### Sheets that contain tellurium: mean nearest-neighbour distance and work function

We calculated the mean nearest-neighbour distance and work function of 9 sheets that contain tellurium with PBE+D3(BJ), using VASP. The results are given in the table.

\begin{tabular}{lrrr}
\hline
crystal & form & mean nearest-neighbour distance (Å) & work function (eV) \\
\hline
ZrHf2Te3Se3 & single layer & 2.74 & 4.87 \\
GaTlTeS & 2 layers & 2.60 & 4.56 \\
YTe3 & single layer & 3.10 & 4.74 \\
In2Te3 & turned 180°, Te over Te & 2.93 & 5.32 \\
HfTe3 & single layer & 2.89 & 4.64 \\
HfTe2 & single layer & 2.88 & 4.69 \\
HfTeSe & 4 layers & 2.73 & 4.75 \\
GaTlTeSe & 2 layers & 2.66 & 4.56 \\
WTeC & 2 layers & 2.32 & 4.28 \\
\hline
\end{tabular}

At 5.32 eV, the work function of In2Te3 is the largest in the set. The work function of WTeC is the smallest, at 4.28 eV. There is a tendency for the work function to increase with the mean nearest-neighbour distance. HfTe3 and HfTeSe go against this tendency. The mean nearest-neighbour distance of HfTe3 is larger (2.89 Å against 2.73 Å), yet its work function is smaller (4.64 eV against 4.75 eV).